Computed lattice parameter a and formation energy for a set of crystals of space group P6_3/mmc that contain fluorine

Here we compare 9 crystals of space group P6_3/mmc that contain fluorine in terms of their lattice parameter a and formation energy. The values were computed with PBE+U, using VASP 6.6.1. The mean atomic mass is included for reference. It comes from the formula, not from the calculations.

```
crystal     a (Å)  mean atomic mass (u)  formation energy (eV/atom)
K3MnCo2F9   5.962                    31                      -2.777
K3MnZn2F9   5.966                    32                      -2.886
Rb3Fe2F9    6.160                    39                      -2.886
Rb3MnCo2F9  6.074                    40                      -2.774
Rb3MnZn2F9  6.074                    41                      -2.883
CsRb2Cr2F9  6.253                    41                      -3.089
CsMnF3      6.327                    49                      -3.011
Cs3Mn2FeF9  6.317                    49                      -2.929
Cs3MnCo2F9  6.237                    50                      -2.761
```

There is a general tendency for the lattice parameter a to be larger where the mean atomic mass is higher. A counterexample is provided by Rb3MnZn2F9 and Rb3Fe2F9. With a mean atomic mass of 41 u, Rb3MnZn2F9 lies above Rb3Fe2F9 at 39 u, but its lattice parameter a, at 6.074 Å, is smaller than the 6.160 Å found for Rb3Fe2F9.